### Band gap and density of crystals that contain zinc

We used CP2K with LDA to calculate the band gap and density of 16 crystals that contain zinc. The table shows what came out.

| crystal | structure | band gap (eV) | density (g/cm³) |
|---|---|---|---|
| Mg4ZnO5 | I4/mmm | 2.62 | 4.334 |
| CaZn5 | P6/mmm | 0.00 | 6.305 |
| Zn5CdSb4 | P-42m | 0.00 | 6.235 |
| ZnGa2Te4 | I-4 | 0.89 | 5.843 |
| ZnCoAsBr | R3m | 0.00 | 6.039 |
| Zn2Hg2TeS3 | P3m1 | 0.00 | 6.653 |
| Zn3CdS4 | P4mm | 0.00 | 4.542 |
| MgZnHg6Se2S6 | Cm | 0.00 | 6.975 |
| ZnSe | P4/nmm | 1.56 | 5.655 |
| ZnHgSe2 | R3m | 0.00 | 7.084 |
| LaZn | CsCl type | 0.00 | 6.846 |
| ZnCdSn4O10 | Amm2 | 0.79 | 6.367 |
| Zn3CdS4 | P-4m2 | 1.59 | 4.532 |
| ZnCd3Se4 | P3m1 | 0.46 | 5.723 |
| RbZnF3 | cubic perovskite | 3.72 | 5.213 |
| Zn2TeSe | Pmc2_1 | 1.05 | 5.718 |

When we compare the band gap with the density, we see that a larger band gap usually comes with a lower density. One case that goes against this is ZnCdSn4O10 compared with Zn3CdS4 (P4mm). With a band gap of 0.79 eV against 0.00 eV, ZnCdSn4O10 has the larger band gap, but its density of 6.367 g/cm³ is higher than the 4.542 g/cm³ of Zn3CdS4 (P4mm).

We split the table into the 3 crystals that contain mercury and the others. The mean density is 6.904 g/cm³ for the first group and 5.642 g/cm³ for the second. Of all the crystals in the table, ZnHgSe2 has the highest density (7.084 g/cm³) and Mg4ZnO5 the lowest (4.334 g/cm³).

Keep in mind that these calculations cannot show whether every one of these crystals can be made. Some are only known on paper.